The table lists the band gaps of 7 crystals that contain sodium, calculated with LDA in SIESTA. The calculations used structures relaxed at the PBE level. The mean atomic mass column is obtained from composition alone, not from the calculations.

\begin{tabular}{lrr}
\hline
crystal & mean atomic mass (u) & band gap (eV) \\
\hline
NaLi7B4O10 (P1) & 12.5 & 4.28 \\
NaLiS2 (P3m1) & 23.5 & 0.86 \\
NaCrS2 (R-3m) & 34.8 & 0.82 \\
Na3Ag2F5 (Immm) & 38.0 & 0.79 \\
NaLiTaNbO6 (C2) & 40.0 & 3.74 \\
Na4Cd2CS2 (P4/mmm) & 43.7 & 0.00 \\
NaY2Zn8In (Pmm2) & 69.9 & 0.00 \\
\hline
\end{tabular}

Crystals with a higher mean atomic mass tend to have a smaller band gap. NaLiTaNbO6 deviates from this trend: its mean atomic mass (40.0 u) exceeds that of NaCrS2 (34.8 u), yet its band gap (3.74 eV) is larger than that of NaCrS2 (0.82 eV).